optB88-vdW calculations in CP2K give the density, Young's modulus and lattice parameter a shown below for 6 crystals of the NiAs type.

\begin{tabular}{lrrr}
\hline
crystal & density (g/cm³) & Young's modulus (GPa) & a (Å) \\
\hline
NbN & 8.2 & 439 & 2.98 \\
PdGe & 8.4 & 69 & 3.74 \\
PdTe & 8.5 & 57 & 4.26 \\
SiGe & 4.3 & 64 & 3.87 \\
TaN & 15.0 & 507 & 2.91 \\
AuSi & 10.0 & 43 & 3.93 \\
\hline
\end{tabular}

Crystals whose Young's modulus is higher tend to have a smaller lattice parameter a. An exception: PdTe has the higher Young's modulus (57 GPa against 43 GPa for AuSi) but a larger lattice parameter a (4.26 Å against 3.93 Å). The Young's modulus spans from 43 GPa for AuSi to 507 GPa for TaN.